## Calculated density, minimum direct gap and mean nearest-neighbour distance for crystals that contain phosphorus

Using VASP 6.6.1 and LAK, the density, minimum direct gap and mean nearest-neighbour distance were calculated for 8 crystals that contain phosphorus, as listed in the table below.

```
crystal	density (g/cm³)	minimum direct gap (eV)	mean nearest-neighbour distance (Å)
RuP2 (Pnnm)	6.03	1.2	2.2771
AlGaIn2P4 (P3m1)	3.93	1.5	2.4525
Na2AsPH8O10 (Pm)	2.48	5.0	1.2720
GaBP2 (P-4m2)	3.67	1.3	2.1328
Al2InAsP2 (P3m1)	3.59	1.9	2.4495
KPH2SO3 (Cm)	2.25	5.4	1.4817
Al3Ga2As2P3 (R3m)	3.50	2.0	2.4113
Ga2SbP (P-4m2)	4.75	0.5	2.5045
```

The density ranges from 2.25 g/cm³ for KPH2SO3 up to 6.03 g/cm³ for RuP2. Crystals with a larger minimum direct gap mostly have a lower density. It does not hold for RuP2 and Ga2SbP. Here the crystal with the larger minimum direct gap, RuP2 (1.2 eV against 0.5 eV), is also the one whose density is higher (6.03 g/cm³ against 4.75 g/cm³).